For 10 chlorine-doped crystals, the change in volume per atom, substitution energy and distance to the site's neighbours were computed at the MACE-MPA-0 level with MACE. The results are collected in the table.

| crystal | crystal structure | defect | change in volume (%) | substitution energy (eV) | mean distance to neighbours (Å) |
|---|---|---|---|---|---|
| SnO2 | P4_2/mnm | Cl-doped, −0.8% biaxial strain in the (001) plane, cell of 24 atoms | 3.58 | 3.864 | 2.4181 |
| NbN | NiAs type | Cl-doped, cell of 36 atoms | 2.88 | 2.994 | 2.4328 |
| Ca3CdO4 | Cmmm | Cl-doped, cell of 32 atoms | 3.68 | 2.596 | 2.6347 |
| NaTlO2 | R-3m | Cl-doped, cell of 28 atoms | 4.46 | 0.748 | 2.7004 |
| Ag5Pb2O6 | P-31m | Cl-doped, cell of 26 atoms | 6.66 | 0.554 | 2.7936 |
| AlCuSe2 | I-42d | Cl-doped, cell of 32 atoms | 0.87 | 0.443 | 2.8361 |
| Mg2InCuS4 | I-42m | Cl-doped, cell of 32 atoms | 1.02 | 0.064 | 2.8286 |
| ZrSO | P2_13 | Cl-doped, cell of 24 atoms | 0.11 | −0.148 | 2.9266 |
| ZnGa2S4 | I-4 | Cl-doped, cell of 35 atoms | 0.61 | −0.170 | 2.5774 |
| Cd3Hg3Te4S2 | Pm | Cl-doped, cell of 24 atoms | −0.43 | −0.748 | 2.9930 |

Where the change in volume per atom is larger, the substitution energy is, as a rule, higher too. Against this trend, the substitution energy of Cl-doped Ag5Pb2O6 (0.554 eV) is lower than that of Cl-doped SnO2 (3.864 eV), even though the change in volume per atom of Cl-doped Ag5Pb2O6 (6.66 %) is larger than that of Cl-doped SnO2 (3.58 %). Among the crystals listed, Cl-doped Ag5Pb2O6 has the largest change in volume per atom, at 6.66 %, and Cl-doped Cd3Hg3Te4S2 the smallest, at −0.43 %. Defect energies are given for neutral defects, with atoms exchanged with the pure elements.